### Computed distance to the site's neighbours and change in volume per atom for chlorine-doped crystals

We calculate the distance to the site's neighbours and change in volume per atom of 11 chlorine-doped crystals with PET-OMat-S, using UPET 0.3.1, and collect the values in the table below.

```
crystal    crystal structure                      defect  mean distance to neighbours (Å)  change in volume (%)
ZnHgSeS                 P3m1  Cl-doped, cell of 36 atoms                             2.83                 1.052
Mg4TeSe3               P-43m  Cl-doped, cell of 32 atoms                             2.76                 0.481
MgCdS2                   R3m  Cl-doped, cell of 28 atoms                             2.75                 1.504
RbLiS                 P4/nmm  Cl-doped, cell of 24 atoms                             2.75                45.681
MgPbSeS                  R3m  Cl-doped, cell of 28 atoms                             2.73                 1.085
ZnCu2GeS4             Pmn2_1  Cl-doped, cell of 32 atoms                             2.55                 1.901
NbVCN                    R3m  Cl-doped, cell of 28 atoms                             2.54                 4.357
Sr2TiGeO6              Fm-3m  Cl-doped, cell of 40 atoms                             2.49                 8.364
Cu2S                I4_1/amd  Cl-doped, cell of 24 atoms                             2.43                 1.241
AlInO3                   R-3  Cl-doped, cell of 40 atoms                             2.37                 3.836
LiFeP                 P4/nmm  Cl-doped, cell of 24 atoms                             2.23                -0.069
```

Cl-doped RbLiS has the largest change in volume per atom in the table, at 45.681 %, and Cl-doped LiFeP the smallest, at -0.069 %. In this table, the change in volume per atom and the distance to the site's neighbours show no clear relation.